We calculated the Young's modulus, Poisson's ratio, density and transverse speed of sound of 13 crystals that contain sulfur. The method was Stillinger-Weber, and the program was LAMMPS 22 Jul 2025. The results are in the table. The results did not tell us which crystals can be made. Some of them exist only on paper.

\begin{tabular}{lrrrrr}
\hline
crystal & structure & Young's modulus (GPa) & Poisson's ratio & density (g/cm³) & transverse speed of sound (km/s) \\
\hline
ZnHg2SeS2 & Cm & 63 & 0.341 & 7.0 & 1.837 \\
Cd5Hg3SeS7 & P3m1 & 84 & 0.276 & 6.0 & 2.338 \\
ZnS & zinc blende & 60 & 0.373 & 4.1 & 2.309 \\
Zn4Te2SeS & P1 & 87 & 0.323 & 5.2 & 2.504 \\
Zn3Cd2TeS4 & R3m & 92 & 0.326 & 4.8 & 2.683 \\
Zn3Cd5S8 & Cm & 88 & 0.279 & 4.6 & 2.726 \\
CdHgS2 & Pmn2\_1 & 83 & 0.285 & 6.3 & 2.274 \\
Zn6Cd2TeSeS6 & Pm & 97 & 0.306 & 4.7 & 2.814 \\
Zn2CdHg3Te3S3 & Cm & 64 & 0.331 & 6.7 & 1.891 \\
Zn3Hg5Se4S4 & Cm & 68 & 0.334 & 7.0 & 1.917 \\
ZnCd2HgSe2S2 & P3m1 & 84 & 0.278 & 5.9 & 2.359 \\
Zn8Te4SeS3 & I-4m2 & 89 & 0.328 & 5.1 & 2.558 \\
Zn4Te2SeS & C2 & 87 & 0.324 & 5.2 & 2.507 \\
\hline
\end{tabular}

A higher transverse speed of sound generally went with a higher Young's modulus. This was a tendency, not a strict rule. An exception appeared with ZnS. Its transverse speed of sound of 2.309 km/s exceeded the 1.891 km/s of Zn2CdHg3Te3S3. Its Young's modulus of 60 GPa was nonetheless lower than that of Zn2CdHg3Te3S3, which was 64 GPa.